For 10 films with (100) faces, the following table gives the density of states near the Fermi level and work function as calculated with revPBE in VASP 6.6.1. For the structures, we rely on a prior relaxation with PBE.

\begin{tabular}{lrrrr}
\hline
crystal & crystal structure & film & DOS within 0.2 eV of the Fermi level (states/eV per atom) & work function (eV) \\
\hline
Nb2AsP(100) & Imm2 & 8.5 Å & 0.71 & 4.48 \\
Sr2LaTaAs4(100) & C2/m & 7.1 Å & 0.56 & 1.88 \\
Pt2SiGe(100) & Pmma & 5.0 Å & 0.17 & 4.62 \\
TiTaSiGe(100) & Pmn2\_1 & 7.0 Å & 0.78 & 4.18 \\
CoIrSiGe(100) & P2\_1 & 9.3 Å & 0.83 & 4.45 \\
ZnAuGe2(100) & Pmn2\_1 & 6.0 Å & 0.35 & 4.26 \\
WAs2(100) & C2/m & 16.0 Å & 0.59 & 4.50 \\
NiSi(100) & Pnma & 13.0 Å & 0.45 & 4.76 \\
CoPtGe2(100) & Pmn2\_1 & 3.6 Å & 0.97 & 4.57 \\
Cu3Sn(100) & Pmmn & 8.7 Å & 0.31 & 4.42 \\
\hline
\end{tabular}

NiSi(100) has the largest work function in the table, 4.76 eV, and Sr2LaTaAs4(100) has the smallest, 1.88 eV. Across the table, the work function gives no clear indication of the density of states near the Fermi level.

With 4.62 eV and 4.57 eV, the work function of Pt2SiGe(100) and CoPtGe2(100) is almost equal, while the density of states near the Fermi level is 0.17 states/eV per atom for Pt2SiGe(100) and 0.97 states/eV per atom for CoPtGe2(100). The 3 crystals that contain arsenic have a mean work function of 3.62 eV, the others a mean of 4.47 eV.